# Computed maximum gap near the Fermi level, distance to the site's neighbours and change in volume per atom across point defects in crystals that contain copper

Using the unnamed code with r2SCAN+SOC, we calculated the maximum gap near the Fermi level, distance to the site's neighbours and change in volume per atom of 7 point defects in crystals that contain copper. The results are tabulated here.

```
crystal    crystal structure                      defect  max. gap near the Fermi level (eV)  mean distance to neighbours (Å)  change in volume (%)
GaCuSe2                I-42d                      25% Cd                               0.227                           2.6398                  6.90
CuInS2                 I-42d                      10% Cd                               0.233                           2.5378                  2.68
GaCuO2                Pna2_1                      25% Al                               0.393                           1.7717                 −1.65
Cu2HgGeS4             Pmn2_1  Ga-doped, cell of 32 atoms                               0.484                           2.2819                  0.03
CuAg2PSe4                I-4  Si-doped, cell of 40 atoms                               0.626                           2.2903                 −0.01
Cu2ZnSnS4                I-4  Ti-doped, cell of 40 atoms                               0.798                           2.3061                 −1.05
CdCu2GeS4             Pmn2_1  Bi-doped, cell of 32 atoms                               0.901                           2.6279                  3.44
```

In general, distance to the site's neighbours and change in volume per atom rise together in this set. Compared with Ga-doped Cu2HgGeS4, Ti-doped Cu2ZnSnS4 has a larger distance to the site's neighbours (2.3061 Å versus 2.2819 Å) and yet a smaller change in volume per atom (−1.05 % versus 0.03 %). Among all entries, GaCuSe2 with 25% Cd has the largest distance to the site's neighbours at 2.6398 Å, while GaCuO2 with 25% Al has the smallest at 1.7717 Å.